Here we collect 6 films with (100) faces. For each one the table gives the work function, maximum atomic spin moment and density of states near the Fermi level, calculated with BLYP using SIESTA 5.4.2. We did not relax the structures with the same method. They had already been relaxed with PBE.

| crystal | crystal structure | film | work function (eV) | max. spin moment of an atom (μB) | DOS within 0.2 eV of the Fermi level (states/eV per atom) |
|---|---|---|---|---|---|
| Ni2Pd(100) | Immm | 4.0 Å | 3.94 | 0.888 | 1.676 |
| Ni2CuPt(100) | – | 9 Å, Cu at the surface | 4.33 | 0.699 | 1.308 |
| Ni2PtRu(100) | – | 9 Å, Ru at the surface | 4.56 | 0.914 | 1.695 |
| YTiSi(100) | P4/nmm | 4.0 Å | 1.99 | 0.860 | 0.868 |
| Ni2PdPt(100) | – | 9 Å, Pd at the surface | 4.62 | 0.862 | 1.531 |
| NiPt(100) | – | 9 Å, Pt at the surface | 4.93 | 0.822 | 1.633 |

If you compare pairs of crystals, the one with the higher density of states near the Fermi level mostly also has the larger maximum atomic spin moment. Compare Ni2CuPt(100) with YTiSi(100): Ni2CuPt(100) has a higher density of states near the Fermi level (1.308 states/eV per atom versus 0.868 states/eV per atom), and still its maximum atomic spin moment of 0.699 μB is smaller than the 0.860 μB of YTiSi(100). The density of states near the Fermi level ranges from 0.868 states/eV per atom for YTiSi(100) up to 1.695 states/eV per atom for Ni2PtRu(100).